The table below lists the electron affinity, ionisation energy and band gap of 10 films with (100) faces. All values were calculated with PBE+D3(BJ) in GPAW 26.7.0. The structures used here come from an earlier relaxation with PBEsol.

\begin{tabular}{lrrrrr}
\hline
crystal & crystal structure & film & electron affinity (eV) & ionisation energy (eV) & band gap (eV) \\
\hline
MgPbO2(100) & P4/nmm & 4.0 Å & 2.764 & 4.601 & 1.837 \\
In2CuAgS4(100) & I-4 & 8.4 Å & 4.154 & 4.936 & 0.782 \\
In2Te5(100) & I4/m & 12.0 Å & 4.150 & 5.083 & 0.932 \\
GaIn2P3(100) & I-4m2 & 4.0 Å & 3.796 & 5.331 & 1.535 \\
Al2InAsP2(100) & Imm2 & 8.0 Å & 4.127 & 5.431 & 1.304 \\
Zn3Se2S(100) & Cmc2\_1 & 11.7 Å & 3.674 & 5.884 & 2.209 \\
GeSnO4(100) & P-42\_1m & 6.9 Å & 6.059 & 7.804 & 1.745 \\
SnO2(100) & rutile & 11.9 Å & 6.472 & 7.820 & 1.348 \\
SiGeO4(100) & Cmmm & 12.1 Å & 5.296 & 7.927 & 2.631 \\
GeO2(100) & rutile & 11.1 Å & 6.212 & 8.143 & 1.931 \\
\hline
\end{tabular}

The ionisation energy ranges from 4.601 eV for MgPbO2(100) to 8.143 eV for GeO2(100). Crystals with a higher ionisation energy tend to have a larger electron affinity as well. One exception is Zn3Se2S(100). Its ionisation energy of 5.884 eV exceeds the 4.936 eV of In2CuAgS4(100), but its electron affinity (3.674 eV) is smaller than that of In2CuAgS4(100) (4.154 eV).